Using SIESTA 5.4.2 with vdW-DF-cx, densities of states near the Fermi level were calculated for 9 crystals that contain germanium. The table gives the results. All calculations start from structures relaxed with PBEsol. The mean atomic mass is not a calculated result. It follows directly from the formula.

```
crystal   structure  DOS within 0.2 eV of the Fermi level (states/eV per atom)  mean atomic mass (u)
Ti2GeC     P6_3/mmc                                                       0.40                  45.1
GeSn      NiAs type                                                       0.49                  95.7
Pd5PtGe3       Amm2                                                       0.24                 105.0
ZrNiGe2      Pmn2_1                                                       0.39                  73.8
Pd2SiGe      Pmn2_1                                                       0.25                  78.4
Pt6Si2Ge        P-6                                                       0.20                 144.4
Ni6Si2Ge        P-6                                                       0.34                  53.4
Ni2SiGe      Pmn2_1                                                       0.29                  54.5
GeSnPb3          Cm                                                       0.21                 162.6
```

In general, the density of states near the Fermi level falls as the mean atomic mass rises, with a few departures. GeSn and Ni6Si2Ge go against this: GeSn has the higher mean atomic mass (95.7 u against 53.4 u), yet its density of states near the Fermi level is higher, 0.49 states/eV per atom against 0.34 states/eV per atom. The density of states near the Fermi level ranges from 0.20 states/eV per atom for Pt6Si2Ge to 0.49 states/eV per atom for GeSn.